# Calculated surface energy and ionisation energy of films that contain tellurium

All values in the table were calculated with LDA using SIESTA. They cover the surface energy and ionisation energy of 11 films that contain tellurium.

```
crystal          crystal structure    film  surface energy (J/m²)  ionisation energy (eV)
LiTeH(110)                  Pmc2_1  11.2 Å                  0.235                   5.047
GaInTe5(100)                   I-4   7.9 Å                  0.361                   5.235
Pb2TeSe(11-20)                R-3m   4.4 Å                  0.379                   4.931
GeTe(11-20)                    R3m   8.4 Å                  0.416                   4.868
SnPbTeSe(100)               P4/nmm   8.8 Å                  0.439                   4.554
ZnTe(110)              zinc blende  13.1 Å                  0.476                   5.302
MgCdTeS(11-20)                 R3m   6.5 Å                  0.490                   5.752
Bi3SbTe4S2(010)                 Cm   6.3 Å                  0.610                   4.991
MgPbTeSe(11-20)                R3m   6.4 Å                  0.704                   4.589
CaTe(110)                rock salt  11.1 Å                  0.845                   4.061
NiPtTe2(11-20)                 R3m   3.9 Å                  0.942                   5.190
```

NiPtTe2(11-20) marks the upper end of the surface energy range with 0.942 J/m², and LiTeH(110) the lower end with 0.235 J/m². Sorting by ionisation energy leaves the surface energy without a recognizable pattern. GaInTe5(100) and NiPtTe2(11-20) are close in ionisation energy, at 5.235 eV and 5.190 eV, yet their surface energy differs markedly, 0.361 J/m² for GaInTe5(100) and 0.942 J/m² for NiPtTe2(11-20).